The table lists the densities of states near the Fermi level of 14 crystals that contain tantalum, calculated with HSE06+D3(BJ) in VASP 6.6.1. All calculations used structures relaxed beforehand with r2SCAN+D3(BJ). The mean atomic mass is taken from the formulas. It is not an output of the calculations.

```json
[
  {"crystal": "Ta2MoSe4S2", "structure": "P3m1", "DOS within 0.2 eV of the Fermi level (states/eV per atom)": 0.34, "mean atomic mass (u)": 93.09},
  {"crystal": "TaPtSe4", "structure": "P-3m1", "DOS within 0.2 eV of the Fermi level (states/eV per atom)": 0.27, "mean atomic mass (u)": 115.32},
  {"crystal": "TaSnSe4", "structure": "P-3m1", "DOS within 0.2 eV of the Fermi level (states/eV per atom)": 0.28, "mean atomic mass (u)": 102.59},
  {"crystal": "Ta2SnSe4S2", "structure": "P3m1", "DOS within 0.2 eV of the Fermi level (states/eV per atom)": 0.37, "mean atomic mass (u)": 95.62},
  {"crystal": "TaSe2", "structure": "R-3m", "DOS within 0.2 eV of the Fermi level (states/eV per atom)": 0.43, "mean atomic mass (u)": 112.96},
  {"crystal": "Ta2WSe4S2", "structure": "P3m1", "DOS within 0.2 eV of the Fermi level (states/eV per atom)": 0.34, "mean atomic mass (u)": 102.86},
  {"crystal": "TaPt2Se4S2", "structure": "P3m1", "DOS within 0.2 eV of the Fermi level (states/eV per atom)": 0.19, "mean atomic mass (u)": 105.68},
  {"crystal": "ZrHfTaS6", "structure": "Cm", "DOS within 0.2 eV of the Fermi level (states/eV per atom)": 0.21, "mean atomic mass (u)": 71.45},
  {"crystal": "TaS2", "structure": "R-3m", "DOS within 0.2 eV of the Fermi level (states/eV per atom)": 0.38, "mean atomic mass (u)": 81.69},
  {"crystal": "TaS2", "structure": "CdI2 type", "DOS within 0.2 eV of the Fermi level (states/eV per atom)": 0.39, "mean atomic mass (u)": 81.69},
  {"crystal": "HfTaSe4", "structure": "P-3m1", "DOS within 0.2 eV of the Fermi level (states/eV per atom)": 0.31, "mean atomic mass (u)": 112.55},
  {"crystal": "TaPt2Te3Se3", "structure": "P3m1", "DOS within 0.2 eV of the Fermi level (states/eV per atom)": 0.30, "mean atomic mass (u)": 132.31},
  {"crystal": "ZrTaSe4", "structure": "P-3m1", "DOS within 0.2 eV of the Fermi level (states/eV per atom)": 0.33, "mean atomic mass (u)": 98.01},
  {"crystal": "TiTaSe4", "structure": "P-3m1", "DOS within 0.2 eV of the Fermi level (states/eV per atom)": 0.32, "mean atomic mass (u)": 90.78}
]
```

The highest density of states near the Fermi level in the table belongs to TaSe2 (0.43 states/eV per atom), the lowest density of states near the Fermi level to TaPt2Se4S2 (0.19 states/eV per atom). The table shows no clear relation between mean atomic mass and density of states near the Fermi level.

The calculations say nothing about whether every one of these crystals can be made. Some are purely hypothetical.